## Table of density, mean nearest-neighbour distance and minimum direct gap for crystals that contain zirconium

Listed here are 20 crystals that contain zirconium with their density, mean nearest-neighbour distance and minimum direct gap. These are calculated values, obtained with PW91 in GPAW, not measurements. The mean atomic mass needs no calculation of this kind, since it is fixed by the formula of each crystal.

```
crystal            structure  mean atomic mass (u)  density (g/cm³)  mean nearest-neighbour distance (Å)  minimum direct gap (eV)
ZrSiO4                 F-43m                    31             2.14                                1.692                      4.9
ZrSiO4                  Cmmm                    31             4.83                                1.869                      1.5
Li2ZrWO6                  R3                    38             5.79                                1.962                      3.3
ZrSiC2                P6_3mc                    36             4.42                                1.963                      0.7
ZrSiC2                  P3m1                    36             4.44                                1.990                      0.8
ZrZnF6                 Fm-3m                    34             3.37                                2.017                      6.4
ZrO2                P4_2/nmc                    41             5.98                                2.069                      4.2
Zr3HfO8                P-4m2                    48             7.06                                2.071                      4.2
SrCaZrTiO6             F-43m                    36             4.62                                2.146                      2.5
SrZrTiPbO6             F-43m                    53             6.60                                2.162                      2.5
ZrO2                fluorite                    41             6.18                                2.207                      3.8
PbZrO3      cubic perovskite                    69             7.92                                2.259                      2.4
BaZrO3      cubic perovskite                    55             6.12                                2.284                      3.4
ZrCdN2                  R-3m                    58             7.40                                2.296                      2.2
SrZrN2                  R-3m                    52             5.87                                2.371                      0.8
Zr3HfS8                P-4m2                    59             4.74                                2.547                      0.9
ZrS2                P4_2/nmc                    52             4.14                                2.552                      0.9
ZrNiSn          half-Heusler                    90             7.71                                2.658                      0.9
Zr3HfSe8               P-4m2                    90             6.22                                2.688                      0.4
ZrSe2               P4_2/nmc                    83             5.71                                2.693                      0.5
```

The largest mean nearest-neighbour distance in the table belongs to ZrSe2 (2.693 Å). The smallest mean nearest-neighbour distance belongs to ZrSiO4 (F-43m) (1.692 Å). The mean atomic mass and the mean nearest-neighbour distance tend to go together here. Where the mean atomic mass is higher, the mean nearest-neighbour distance is mostly larger as well. PbZrO3 and ZrS2 show an exception. The mean atomic mass is higher for PbZrO3 (69 u, against 52 u for ZrS2), yet the mean nearest-neighbour distance of PbZrO3 is smaller: 2.259 Å against 2.552 Å. The values Zr3HfO8 2.071 Å, Zr3HfS8 2.547 Å, Zr3HfSe8 2.688 Å show the mean nearest-neighbour distance increasing steadily as one element is replaced by the next heavier member of its group.